### Computed degree of spin polarisation near the Fermi level, maximum atomic spin moment and density of states near the Fermi level of crystals of space group P2/m

Calculated values of degree of spin polarisation near the Fermi level, maximum atomic spin moment and density of states near the Fermi level follow for 10 crystals of space group P2/m. Method: WC. Program: SIESTA. The input structures had already been relaxed using PBEsol. Unlike the other columns, mean atomic mass is not a calculated value. It is set by the formula.

```
crystal    degree of spin polarisation (%)  max. spin moment of an atom (μB)  DOS within 0.2 eV of the Fermi level (states/eV per atom)  mean atomic mass (u)
Co2AgPd                              74.33                               1.8                                                      1.171                  83.0
CoCu                                 60.43                               1.6                                                      0.856                  61.2
Fe5CoNi4                             42.74                               2.6                                                      0.745                  57.3
HfTiCr2N4                            69.81                               2.3                                                      0.241                  48.3
TiCr2MoN4                            24.98                               2.4                                                      0.494                  38.0
ZrTiCr2N4                            67.74                               2.3                                                      0.245                  37.4
MnWB8                                16.28                               0.6                                                      0.147                  32.5
MnMoB8                               17.95                               0.6                                                      0.146                  23.7
MnFeB8                                8.60                               0.6                                                      0.196                  19.7
MnCrB8                               33.22                               0.5                                                      0.216                  19.3
```

Co2AgPd has the highest degree of spin polarisation near the Fermi level in the table, at 74.33 %. MnFeB8 has the lowest, at 8.60 %. Sorting by mean atomic mass roughly sorts by degree of spin polarisation near the Fermi level too. A higher mean atomic mass mostly means a higher degree of spin polarisation near the Fermi level. Compare MnWB8 and MnCrB8. Mean atomic mass: 32.5 u and 19.3 u. Degree of spin polarisation near the Fermi level: 16.28 % and 33.22 %. So MnWB8 has the higher mean atomic mass but the lower degree of spin polarisation near the Fermi level. CoCu and HfTiCr2N4 are another exception. CoCu has the higher mean atomic mass (61.2 u against 48.3 u), but its degree of spin polarisation near the Fermi level is lower (60.43 % against 69.81 %). The degree of spin polarisation near the Fermi level decreases step by step down the group: MnCrB8 33.22 %, MnMoB8 17.95 %, MnWB8 16.28 %.